## Computed formation energy and mean nearest-neighbour distance for a set of crystals that contain silver

For 12 crystals that contain silver, the formation energy and mean nearest-neighbour distance were calculated with PET-MAD-S 1.6 in UPET and are given in the table.

\begin{tabular}{lrr}
\hline
crystal & formation energy (eV/atom) & mean nearest-neighbour distance (Å) \\
\hline
Ag2B (rutile) & 0.79 & 2.21 \\
AgAs3 (Cu3Au type) & 0.56 & 3.00 \\
Ag2HgBi (F-43m) & 0.21 & 3.09 \\
CuAgPdBi (F-43m) & 0.12 & 2.86 \\
Al4Ag3 (Amm2) & 0.06 & 2.70 \\
In2CuAg5 (Pm) & -0.01 & 2.86 \\
InAg5 (R32) & -0.02 & 2.93 \\
AgAu2 (I4/mmm) & -0.04 & 2.92 \\
CuAg2AsSe4 (Ama2) & -0.07 & 2.43 \\
LaAg (CsCl type) & -0.26 & 3.29 \\
Al2CuAgTe4 (Aem2) & -0.40 & 2.60 \\
Al5AgSe8 (F-43m) & -0.88 & 2.49 \\
\hline
\end{tabular}

Formation energy does not follow mean nearest-neighbour distance in any clear way across these crystals. The largest mean nearest-neighbour distance in the table belongs to LaAg (3.29 Å), the smallest to Ag2B (2.21 Å).